## Table of outward shift of the neighbours and defect formation energy for point defects in crystals that contain gold

The table below lists the outward shift of the neighbours and defect formation energy of 10 point defects in crystals that contain gold, as calculated with SevenNet-0 in SevenNet.

| crystal | crystal structure | defect | mean outward shift of neighbours (Å) | defect formation energy (eV) |
|---|---|---|---|---|
| Na2AuSn | F-43m | Au-on-Na antisite (next to 4 Na and 4 Sn), cell of 32 atoms | -0.14 | -0.3 |
| In4Au | I4/mmm | In vacancy (12-fold site), cell of 24 atoms | -0.02 | 0.1 |
| AuPdSn8 | C222 | Sn vacancy (site 1 of 2), cell of 29 atoms | 0.12 | 0.3 |
| Al4CuAu | I422 | Al-on-Cu antisite, cell of 24 atoms | 0.10 | 0.6 |
| Na4AuPd3Pb4 | C222 | Pd-on-Na antisite, cell of 24 atoms | -0.08 | 0.6 |
| ZnAu | CsCl type | Zn-on-Au antisite, cell of 32 atoms | 0.03 | 0.8 |
| RbAuSe | Cmcm | Au-on-Se antisite, +1.6% biaxial strain in the (100) plane, cell of 24 atoms | -0.20 | 1.9 |
| Na6CuAuO4 | Cmmm | Cu vacancy, cell of 47 atoms | 0.27 | 2.0 |
| CaAl8Au4Si | P4mm | Au vacancy (site 1 of 4), cell of 27 atoms | -0.18 | 2.0 |
| NaAuF4 | I4/mcm | F vacancy, cell of 23 atoms | 0.15 | 2.3 |

The smallest outward shift of the neighbours was calculated for the Au-on-Se antisite in RbAuSe, -0.20 Å, whereas the Cu vacancy in Na6CuAuO4 reaches the largest outward shift of the neighbours in the set, 0.27 Å. Within this set, the defect formation energy cannot be inferred from the outward shift of the neighbours in any clear way. The defect energies are for neutral defects, with atoms exchanged with the pure elements.